## A table of density and volume per atom for crystals of space group P-43m that contain oxygen

Using the unnamed code with PBE, the density and volume per atom were calculated for 11 crystals of space group P-43m that contain oxygen. The table below shows what came out. The column with the mean atomic mass is different from the others, because it depends only on the formula and not on any calculation.

| crystal | density (g/cm³) | volume per atom (Å³) | mean atomic mass (u) |
|---|---|---|---|
| Cd4O3 | 6.92 | 17.07 | 71 |
| CdCu3O4 | 4.68 | 16.29 | 46 |
| Mg4BrO3 | 2.97 | 15.75 | 28 |
| ZnCd3O4 | 6.20 | 15.61 | 58 |
| AlBiO4 | 6.10 | 13.60 | 50 |
| BiO5 | 5.76 | 13.88 | 48 |
| Ta4O | 14.48 | 16.97 | 148 |
| LiMo3O4 | 6.43 | 11.59 | 45 |
| Rb5AlO4 | 2.58 | 33.39 | 52 |
| Hf3TiO8 | 8.96 | 10.98 | 59 |
| Hg4S3O | 7.73 | 24.55 | 114 |

- There is a tendency in the table: where the mean atomic mass is higher, the density is usually higher as well. It is a tendency, not a strict law, so some crystals may not follow it.
- We can see an exception when we compare Rb5AlO4 with LiMo3O4. Rb5AlO4 has the higher mean atomic mass (52 u against 45 u), and yet its density of 2.58 g/cm³ is lower than the 6.43 g/cm³ of LiMo3O4.
- Although the atoms in Rb5AlO4 are heavier than those in LiMo3O4, Rb5AlO4 is still the less dense of the two. This follows from density being the mean atomic mass divided by the volume per atom: in Rb5AlO4 each atom takes up 33.39 Å³, compared with 11.59 Å³.
- The density spans a range from 2.58 g/cm³ for Rb5AlO4 up to 14.48 g/cm³ for Ta4O. These are the lowest and highest values in the table.